For 16 crystals of space group Pm-3m, the mean nearest-neighbour distance and density were calculated with rSCAN in GPAW and are given in the table. No calculation lies behind the mean atomic mass. The formula fixes it.

| crystal | mean nearest-neighbour distance (Å) | density (g/cm³) | mean atomic mass (u) |
|---|---|---|---|
| Bi | 3.2618 | 10.0 | 209 |
| Te | 3.1870 | 6.5 | 128 |
| NaLi3I4 | 3.0806 | 3.9 | 69 |
| In | 3.0374 | 6.8 | 115 |
| Ba3PbO | 2.9830 | 6.3 | 127 |
| Ca3SbAs | 2.9655 | 3.2 | 63 |
| Na4Br3Cl | 2.9327 | 3.0 | 46 |
| Na4BrCl3 | 2.8452 | 2.5 | 35 |
| Se | 2.8123 | 5.9 | 79 |
| Mg4Se3S | 2.7030 | 3.8 | 46 |
| RbK3F4 | 2.6934 | 3.0 | 35 |
| LaAl6 | 2.6797 | 2.3 | 43 |
| Ge | 2.6758 | 6.3 | 73 |
| YGa6 | 2.5706 | 4.2 | 72 |
| Mg3SbN | 2.3516 | 4.2 | 42 |
| YC6 | 1.5298 | 4.1 | 23 |

The tendency is clear but not strict: a larger mean nearest-neighbour distance usually means a higher mean atomic mass. An exception: Na4BrCl3, with mean nearest-neighbour distance 2.8452 Å, has a mean atomic mass of 35 u, while YGa6, with mean nearest-neighbour distance 2.5706 Å, has 72 u. So Na4BrCl3 has the larger mean nearest-neighbour distance, but its mean atomic mass is lower. Ba3PbO (mean nearest-neighbour distance 2.9830 Å) and Na4Br3Cl (mean nearest-neighbour distance 2.9327 Å) are close in mean nearest-neighbour distance but differ clearly in mean atomic mass, 127 u against 46 u. The largest mean nearest-neighbour distance in the table belongs to Bi (3.2618 Å), the smallest to YC6 (1.5298 Å).